For 7 films that contain silicon, we calculated the minimum direct gap, electron affinity and ionisation energy with revPBE, using GPAW. The results are collected in the table below. Before the calculations reported here, each structure was relaxed with PBEsol.

```
crystal         crystal structure             film  minimum direct gap (eV)  electron affinity (eV)  ionisation energy (eV)
Si2GeSn(11-20)                R3m  4.1 Å, H-capped                    2.118                    2.81                    4.92
CdSiP2(11-20)                 R3m            3.9 Å                    1.416                    4.11                    5.50
Si2GeN4(010)               P2_1/m            7.4 Å                    1.127                    4.57                    5.70
SiO2(100)                  rutile            6.3 Å                    4.723                    3.71                    8.43
SiGeN2O(001)                 P2_1           19.3 Å                    3.109                    3.32                    6.19
Si3GeSn2(100)                Imm2  8.2 Å, H-capped                    0.951                    3.50                    4.45
Al2SiGeO7(010)                 Cm           11.8 Å                    3.168                    3.90                    6.97
```

Crystals with a higher ionisation energy tend to have a larger minimum direct gap as well, though not necessarily without exceptions. One exception is given by Si2GeN4(010) and Si2GeSn(11-20): the ionisation energy is higher for Si2GeN4(010) (5.70 eV) than for Si2GeSn(11-20) (4.92 eV), while the minimum direct gap is smaller for Si2GeN4(010) (1.127 eV) than for Si2GeSn(11-20) (2.118 eV). At the top end of the ionisation energy values sits SiO2(100) with 8.43 eV. At the bottom end is Si3GeSn2(100) with 4.45 eV. Splitting the table, we find a mean ionisation energy of 7.20 eV for the 3 crystals that contain oxygen and of 5.14 eV for all others.